Calculated values (PBEsol, VASP 6.6.1) of the volume per atom and density are tabulated for 15 crystals that contain arsenic. Values of mean atomic mass follow directly from the chemical formula. Calculations like these leave open whether all of the crystals can be made, and some of them exist only on paper.

| crystal | structure | mean atomic mass (u) | volume per atom (Å³) | density (g/cm³) |
|---|---|---|---|---|
| CoAs | NiAs type | 67 | 13.2 | 8.4 |
| NaHgAs | P4/nmm | 100 | 23.6 | 7.0 |
| CdSn2As2 | R-3m | 100 | 24.0 | 6.9 |
| In2AsN | Cm | 80 | 21.1 | 6.3 |
| In12BiSb4AsP6 | Cm | 97 | 29.5 | 5.5 |
| Ga3In3Sb3As2P | Pm | 92 | 27.9 | 5.5 |
| Ga3In2As5 | R3m | 81 | 24.9 | 5.4 |
| GaB2As3 | Imm2 | 53 | 16.2 | 5.4 |
| In4SbAsP2 | P-4m2 | 90 | 28.3 | 5.3 |
| In2AsP | F-43m | 84 | 26.8 | 5.2 |
| Al2Ga4SbAs5 | Cm | 69 | 23.7 | 4.8 |
| LiAs | P4/mmm | 41 | 15.7 | 4.3 |
| Zn2Si2AsP3 | C2 | 44 | 19.3 | 3.8 |
| Ca6As2TeC | P4/mmm | 53 | 30.7 | 2.9 |
| Na3As | Fm-3m | 36 | 22.2 | 2.7 |

Crystals with a higher mean atomic mass mostly have a higher density as well. In4SbAsP2 and CoAs run against this. In4SbAsP2 has the higher mean atomic mass (90 u against 67 u), but its density, 5.3 g/cm³, is lower than the 8.4 g/cm³ of CoAs.

The volume per atom of In4SbAsP2 is 28.3 Å³, that of CoAs is 13.2 Å³. Since density is the mean atomic mass divided by this volume, the greater room taken by the atoms of In4SbAsP2 makes it the less dense crystal, although its atoms are heavier. A further exception is found for In2AsP and GaB2As3: In2AsP has the higher mean atomic mass (84 u against 53 u), yet its density is lower than that of GaB2As3 (5.2 g/cm³ against 5.4 g/cm³). The lower density of In2AsP compared with GaB2As3, despite its heavier atoms, follows from the volume per atom, which is 26.8 Å³ for In2AsP against 16.2 Å³ for GaB2As3. Density being mean atomic mass divided by volume per atom, this explains it.